## Films that contain fluorine: surface energy, ionisation energy, minimum direct gap and mean nearest-neighbour distance

For each of 7 films that contain fluorine, the table gives surface energy, ionisation energy, minimum direct gap and mean nearest-neighbour distance. These are PBEsol+D3 results obtained with SIESTA 5.4.2.

| crystal | crystal structure | film | surface energy (J/m²) | ionisation energy (eV) | minimum direct gap (eV) | mean nearest-neighbour distance (Å) |
|---|---|---|---|---|---|---|
| Li4NF(001) | I4_1/a | 7.4 Å | 1.196 | 2.1 | 1.308 | 1.896 |
| Sn2IF3(110) | Cmcm | 12.2 Å | 0.349 | 5.4 | 2.730 | 2.383 |
| ZnF2(110) | rutile | 6.8 Å | 0.776 | 8.4 | 3.731 | 1.968 |
| CaCdF4(100) | Pmmn | 3.9 Å | 0.764 | 7.3 | 4.245 | 2.226 |
| BaIF(100) | P4/nmm | 4.6 Å | 0.400 | 6.2 | 4.811 | 2.848 |
| NaAsF6(001) | Fm-3m | 4.0 Å | 0.166 | 9.3 | 4.918 | 1.840 |
| MgF2(100) | rutile | 9.4 Å | 1.026 | 9.2 | 6.466 | 1.966 |

In most cases, the larger the minimum direct gap, the higher the ionisation energy. Compare BaIF(100) and ZnF2(110): minimum direct gap 4.811 eV against 3.731 eV, ionisation energy 6.2 eV against 8.4 eV. Here the larger minimum direct gap comes with an ionisation energy that is lower.